**Calculated mean nearest-neighbour distance and surface energy of films that contain aluminium**

For 13 films that contain aluminium, the mean nearest-neighbour distance and surface energy were calculated with PBEsol. The calculations were performed with VASP 6.6.1, and the results are collected in the table.

```
crystal           crystal structure    film  mean nearest-neighbour distance (Å)  surface energy (J/m²)
AlInSbP(11-20)                  R3m   4.2 Å                                 2.45                   0.39
Al2GaIn2As5(010)                 Cm   4.1 Å                                 2.45                   0.55
LiAl(110)                     Fd-3m   6.7 Å                                 2.70                   0.82
MgAl4(001)                     C2/m   6.2 Å                                 2.86                   1.17
AlPd(110)                 CsCl type   8.6 Å                                 2.57                   1.38
Al2InAsP2(100)                 Imm2   8.0 Å                                 2.39                   0.79
Al2RhIr(110)                 P4/mmm  10.5 Å                                 2.53                   2.10
AlCu(11-20)                 WC type   9.7 Å                                 2.48                   1.30
Al3AsPN(010)                   Imm2   3.7 Å                                 2.09                   0.75
Al3SbAs2(11-20)                P3m1   6.2 Å                                 2.49                   0.73
Al2GaN3(11-20)                 P3m1   7.8 Å                                 1.85                   2.27
AlNi(11-20)                    P3m1   8.2 Å                                 2.36                   1.71
Al4InSb5(11-20)                 R3m   6.6 Å                                 2.68                   0.60
```

With 2.86 Å, MgAl4(001) has the largest mean nearest-neighbour distance of all crystals in the table, whereas the mean nearest-neighbour distance of Al2GaN3(11-20) is smallest, at 1.85 Å. For the crystals in the table, the surface energy gives no clear indication of the mean nearest-neighbour distance.